We calculated the volume per atom, Young's modulus and density of 10 crystals that contain phosphorus with PET-MAD-S 1.6 in UPET 0.3.1 and give the results in the table.

```
crystal,structure,volume per atom (Å³),Young's modulus (GPa),density (g/cm³)
Al4PN3,Pm,12.497,225,3.00
AlP,rock salt,16.168,162,2.98
AlGa2AsP2,P3m1,21.169,113,3.97
Al3AsP2,C222,21.291,112,2.83
AlGa5Sb3P3,Cm,24.275,95,4.75
Al12Sb3As8P,Cm,24.245,93,3.77
Al2In6SbAsP6,Cm,25.612,81,4.56
La2Be3As2P2,Amm2,23.134,73,4.12
Hf2ZnGeP4,I-4,22.838,34,5.62
Cd4AsPCl2,Pm,28.531,24,4.56
```

The Young's modulus is highest for Al4PN3 (225 GPa) and lowest for Cd4AsPCl2 (24 GPa). On the whole, the volume per atom falls as the Young's modulus rises: where the Young's modulus is higher, the volume per atom tends to be smaller. This does not hold for AlGa5Sb3P3 against Hf2ZnGeP4. With 95 GPa its Young's modulus is higher than the 34 GPa of Hf2ZnGeP4, but its volume per atom is larger: 24.275 Å³ compared with 22.838 Å³. Taking only the 7 crystals that contain aluminium, the mean Young's modulus comes to 126 GPa, against 44 GPa for the remaining ones.